# The distance to the site's neighbours and change in volume per atom of point defects in crystals that contain titanium, calculated

Listed below are 9 point defects in crystals that contain titanium with their distance to the site's neighbours and change in volume per atom. All values were calculated with PBEsol, using the unnamed code.

```
crystal    crystal structure                      defect  mean distance to neighbours (Å)  change in volume (%)
TiN                rock salt  Gd-doped, cell of 32 atoms                            2.240                   3.5
SrTiO3                I4/mcm  Gd-doped, cell of 40 atoms                            2.151                   3.9
TiO2                P4_2/mnm  Sn-doped, cell of 24 atoms                            2.049                   2.3
Hf3TiN4                 C2/m   C-doped, cell of 48 atoms                            2.194                   0.3
Ti3Al               P6_3/mmc   W-doped, cell of 24 atoms                            2.819                  -0.5
TiAlMo2C2           P6_3/mmc                       25% V                            2.013                  -1.5
Hf2TiN3               P2_1/m   S-doped, cell of 24 atoms                            2.412                   4.0
TiB2                  P6/mmm                    4.17% Nb                            2.386                   0.4
ZrTiN2                    C2  Fe-doped, cell of 32 atoms                            2.209                   0.2
```

S-doped Hf2TiN3 has the largest change in volume per atom in the table, at 4.0 %, and TiAlMo2C2 with 25% V the smallest, at -1.5 %. Knowing the change in volume per atom of a crystal in this table says little about its distance to the site's neighbours.